## Calculated densities of states near the Fermi level of crystals that contain hafnium

The table below lists the densities of states near the Fermi level of 11 crystals that contain hafnium, as calculated with PBE in CP2K. Mean atomic masses are fixed by the chemical formula and therefore require no calculation.

| crystal | mean atomic mass (u) | DOS within 0.2 eV of the Fermi level (states/eV per atom) |
|---|---|---|
| Hf6CoBi2 (P-62m) | 172.0 | 0.644 |
| HfGaRh (P-62m) | 117.0 | 0.603 |
| HfTa3Si4 (Pmm2) | 104.2 | 0.459 |
| HfSnSe4 (P4/mmm) | 102.2 | 0.579 |
| HfTi2 (C2/m) | 91.4 | 1.097 |
| Hf2MoN3 (P-3m1) | 82.5 | 0.482 |
| Hf2NbC2N (I4mm) | 81.3 | 0.288 |
| Hf3TiC3N (R3m) | 79.2 | 0.142 |
| HfSi2 (P6_422) | 78.2 | 0.353 |
| HfNb2N3 (P-3m1) | 67.7 | 0.450 |
| HfTi3N4 (P4/mmm) | 47.3 | 0.425 |

As a rule, those crystals whose density of states near the Fermi level is higher also have a mean atomic mass that is higher. Not every pair follows the trend. HfNb2N3, whose density of states near the Fermi level is higher than that of Hf2NbC2N (0.450 states/eV per atom versus 0.288 states/eV per atom), has a mean atomic mass of 67.7 u, which is lower than the 81.3 u found for Hf2NbC2N. The same irregularity appears in the comparison of HfTi3N4 with Hf3TiC3N, where HfTi3N4 combines the higher density of states near the Fermi level (0.425 states/eV per atom, against 0.142 states/eV per atom) with a mean atomic mass that is lower (47.3 u, against 79.2 u).